# Work function and maximum atomic spin moment across films that contain chromium, computed values

For 16 films that contain chromium we computed the work function and maximum atomic spin moment with r2SCAN in VASP, and the results are collected in the table. We did not relax the structures with the same method. They had been relaxed with PBEsol before these calculations.

| crystal | crystal structure | film | work function (eV) | max. spin moment of an atom (μB) |
|---|---|---|---|---|
| CrB2(11-20) | P6/mmm | 5.9 Å | 5.508 | 0.97 |
| Ti2CrN3(001) | Immm | 13.2 Å | 3.293 | 2.55 |
| CrCo2Pd3O6(010) | C2/m | 12.8 Å | 4.659 | 2.76 |
| Cr5S4O6(001) | – | 7 Å, S at the surface | 5.748 | 2.78 |
| TiCrN2(110) | P4/mmm | 6.2 Å | 3.362 | 3.06 |
| CrCuS2(11-20) | R3m | 3.5 Å | 5.011 | 3.12 |
| Ti8Cr4C3O3(110) | – | 7 Å, Cr at the surface | 3.523 | 3.15 |
| MnCrAl2Ge2(100) | – | 8 Å, Cr at the surface | 4.574 | 3.15 |
| Zr2Ti2CrN5(010) | Immm | 8.7 Å | 2.742 | 3.31 |
| Cr3Se4(001) | C2/m | 11.2 Å | 4.988 | 3.65 |
| Cr2SbTe(11-20) | P-6m2 | 4.0 Å | 4.662 | 3.70 |
| TiCrSb2(11-20) | P-3m1 | 8.1 Å | 4.439 | 3.72 |
| CrF2(001) | P2_1/c | 7.1 Å | 4.254 | 3.81 |
| CrSb2(101) | I4/mcm | 4.2 Å | 4.023 | 3.90 |
| CrTe(10-10) | NiAs type | 14.0 Å | 4.629 | 3.94 |
| CrAu3(111) | Cu3Au type | 7.0 Å | 4.837 | 4.07 |

CrAu3(111) has the largest maximum atomic spin moment in the table, at 4.07 μB, and CrB2(11-20) has the smallest maximum atomic spin moment, at 0.97 μB. We looked for a trend between the work function and the maximum atomic spin moment here and found none worth stating. If we split the table into the 3 crystals that contain antimony and the rest, the mean maximum atomic spin moment comes out at 3.77 μB and 3.10 μB respectively.